Using VASP with BEEF-vdW, the density and Debye temperature were calculated for 8 crystals that contain oxygen, and the results are collected below.

\begin{tabular}{lrr}
\hline
crystal & density (g/cm³) & elastic Debye temperature (K) \\
\hline
BiO2 (C2/c) & 8.788 & 246 \\
Ca6SiGeO2 (Fm-3m) & 2.895 & 485 \\
Ca3SiO (Pm-3m) & 2.571 & 521 \\
Sr2SiO4 (I4/mmm) & 5.084 & 552 \\
TiZn2GeO6 (R3) & 5.569 & 590 \\
RuGeO4 (Cmmm) & 6.289 & 614 \\
Ca2NbAlO6 (Fm-3m) & 4.221 & 717 \\
RuSiO4 (Cmmm) & 5.673 & 744 \\
\hline
\end{tabular}

The highest Debye temperature in the table belongs to RuSiO4 (744 K). The lowest belongs to BiO2 (246 K). Within this set, the Debye temperature shows no consistent dependence on the density.